# Calculated density of states near the Fermi level, substitution energy and maximum atomic spin moment of germanium-doped crystals that contain cobalt

Here we compare 6 germanium-doped crystals that contain cobalt. For each, the table gives the density of states near the Fermi level, substitution energy and maximum atomic spin moment. These were calculated with r2SCAN, using VASP.

\begin{tabular}{lrrrrr}
\hline
crystal & crystal structure & defect & DOS within 0.4 eV of the Fermi level (states/eV per atom) & substitution energy (eV) & max. spin moment of an atom (μB) \\
\hline
MnCo2Si & Heusler & Ge-doped, cell of 32 atoms & 0.314 & 0.86 & 3.20 \\
FeCo2Si & Heusler & Ge-doped, cell of 32 atoms & 0.341 & 0.84 & 3.09 \\
GaFeCo2 & Heusler & Ge-doped, cell of 32 atoms & 0.391 & -0.03 & 2.94 \\
Co & hcp & Ge-doped, cell of 36 atoms & 0.846 & -0.07 & 1.81 \\
NbAlCo2 & Heusler & Ge-doped, cell of 32 atoms & 0.198 & 0.57 & 1.24 \\
TiAlCo2 & Heusler & Ge-doped, cell of 32 atoms & 0.332 & 0.24 & 0.90 \\
\hline
\end{tabular}

Crystals with a higher density of states near the Fermi level mostly have a lower substitution energy. This is a tendency, not a strict rule. Ge-doped MnCo2Si and Ge-doped NbAlCo2 do not fit the tendency. Ge-doped MnCo2Si has a higher density of states near the Fermi level (0.314 states/eV per atom, against 0.198 states/eV per atom for Ge-doped NbAlCo2). Its substitution energy is higher all the same (0.86 eV, against 0.57 eV). Of all crystals in the table, Ge-doped MnCo2Si has the highest substitution energy, at 0.86 eV. The lowest substitution energy belongs to Ge-doped Co, at -0.07 eV.

The defects are neutral. Their energies are for atoms exchanged with the pure elements.